A table of effective electron mass, volume per atom, effective hole mass and density for crystals of space group P3m1

The table below lists the effective electron mass, volume per atom, effective hole mass and density of 14 crystals of space group P3m1, all calculated with MS2 in GPAW 26.7.0.

| crystal | electron mass (mₑ) | volume per atom (Å³) | hole mass (mₑ) | density (g/cm³) |
|---|---|---|---|---|
| SrAlGeH | 0.33 | 19.375 | 1.15 | 4.03 |
| GaBN2 | 0.34 | 8.801 | 0.65 | 5.12 |
| MgCdSe2 | 0.16 | 27.357 | 0.41 | 4.47 |
| MgZnSe2 | 0.16 | 24.413 | 0.39 | 4.21 |
| AlB2AsP2 | 0.38 | 15.081 | 0.37 | 3.40 |
| Al3AsP2 | 0.33 | 21.305 | 0.35 | 2.83 |
| GaAlP2 | 0.36 | 20.626 | 0.34 | 3.19 |
| AlInP2 | 0.36 | 22.986 | 0.34 | 3.68 |
| Al3As2P | 0.33 | 22.110 | 0.32 | 3.28 |
| Al2SbAs | 0.15 | 26.027 | 0.28 | 4.00 |
| AlGa2AsP2 | 0.37 | 21.384 | 0.22 | 3.93 |
| Al2GaAs3 | 0.11 | 22.965 | 0.21 | 4.20 |
| AlIn2AsP2 | 0.10 | 24.598 | 0.20 | 4.43 |
| InAlSb2 | 0.11 | 31.678 | 0.15 | 5.05 |

Sort the crystals by effective electron mass, and their volumes per atom mostly run the other way. With an effective electron mass of 0.36 mₑ, AlInP2 outranks SrAlGeH at 0.33 mₑ. Its volume per atom, however, comes out larger: 22.986 Å³ for AlInP2 against 19.375 Å³ for SrAlGeH. The mean volume per atom reaches 26.421 Å³ in the 3 crystals that contain indium and 20.859 Å³ in the remaining crystals. Between GaBN2, at 8.801 Å³, and InAlSb2, at 31.678 Å³, lie the volumes per atom of all the other crystals.